# The maximum atomic spin moment and gap between filled and empty levels of phosphorus-doped crystals that contain oxygen

Using CP2K at the LDA level, we have calculated the maximum atomic spin moment and gap between filled and empty levels of 7 phosphorus-doped crystals that contain oxygen, and the table below sets them side by side. The geometries entering these calculations come from a prior relaxation with PBEsol.

```
crystal   crystal structure                     defect  max. spin moment of an atom (μB)  gap between filled and empty levels (eV)
CsAgO                I4/mmm  P-doped, cell of 36 atoms                              0.70                                      0.42
SnO2               P4_2/mnm  P-doped, cell of 24 atoms                              0.84                                      0.00
MgZnO2                 C2/m  P-doped, cell of 32 atoms                              0.46                                      0.00
MgZnCdO3               P3m1  P-doped, cell of 36 atoms                              0.68                                      0.00
MgO               rock salt  P-doped, cell of 32 atoms                              0.71                                      0.00
Al3GaO6                  Cm  P-doped, cell of 30 atoms                              0.60                                      0.17
MgV2O6                 C2/m  P-doped, cell of 54 atoms                              0.74                                      0.04
```

The maximum atomic spin moment is largest for P-doped SnO2, where it reaches 0.84 μB, and smallest for P-doped MgZnO2, where it comes to 0.46 μB. In this table, the maximum atomic spin moment and the gap between filled and empty levels show no clear relation to each other. Although the maximum atomic spin moment of P-doped CsAgO, 0.70 μB, is close to that of P-doped MgO, 0.71 μB, the gap between filled and empty levels of the two is clearly different: 0.42 eV against 0.00 eV.